For 12 crystals of space group P4mm, I computed the density and volume per atom with VASP 6.6.1 at the PBE level, and the results are collected in the following table. The mean atomic mass follows directly from the formula and does not depend on the calculations.

```
crystal	density (g/cm³)	mean atomic mass (u)	volume per atom (Å³)
MgHf2O	7.49	99.32	22.01
SiTeS	3.98	62.58	26.13
HfO2	10.55	70.16	11.04
ZnBe4Te	4.53	38.17	14.00
Ga2PdTe2	5.48	100.21	30.36
TiSi2	3.24	34.68	17.79
Ca2Al2O	1.93	30.02	25.83
GaB2As3	4.90	52.68	17.84
Al3BAs2	3.56	40.27	18.78
CaZrB2	4.13	38.23	15.36
Ge3Sn2	5.89	91.06	25.69
Sn3PbO4	6.63	78.42	19.64
```

Crystals with a higher density mostly have a higher mean atomic mass as well. The tendency does not hold for HfO2 and Ga2PdTe2. The density is 10.55 g/cm³ for HfO2 and 5.48 g/cm³ for Ga2PdTe2, so it is higher for HfO2, whereas the mean atomic mass of HfO2 (70.16 u) is lower than that of Ga2PdTe2 (100.21 u). Density is mean atomic mass over volume per atom, so the heavier atoms of Ga2PdTe2 are outweighed by its volume per atom of 30.36 Å³, compared with 11.04 Å³ for HfO2. This makes Ga2PdTe2 the less dense crystal. Of the crystals in the table, 4 contain oxygen. Their mean density is 6.65 g/cm³, compared with 4.46 g/cm³ for the remaining ones. Of the crystals in the table, HfO2 has the highest density (10.55 g/cm³) and Ca2Al2O the lowest (1.93 g/cm³).